The following table gives 7 crystals of three elements together with their density, volume per atom and Young's modulus, as obtained from r2SCAN calculations run in VASP 6.6.1.

```
crystal	structure	density (g/cm³)	volume per atom (Å³)	Young's modulus (GPa)
GeSnS4	P222_1	3.4	26.348	30
Pb2SeS	P4/mmm	7.8	28.131	79
Mg3AsP	Pmm2	2.6	22.758	84
SnSO	Imma	5.0	18.583	104
AlInO2	I4mm	4.8	15.002	115
MgTiN2	P3m1	3.8	10.904	126
PdSnS	Pca2_1	7.3	19.622	131
```

At one end of the range is PdSnS, whose Young's modulus is highest in the table at 131 GPa, and at the other end is GeSnS4, whose Young's modulus is lowest, at 30 GPa. If you sort the table by volume per atom, you will find that a larger volume per atom generally means a lower Young's modulus. Look at PdSnS and AlInO2 to see that the rule is not strict: PdSnS has a larger volume per atom (19.622 Å³ against 15.002 Å³), but a higher Young's modulus (131 GPa against 115 GPa).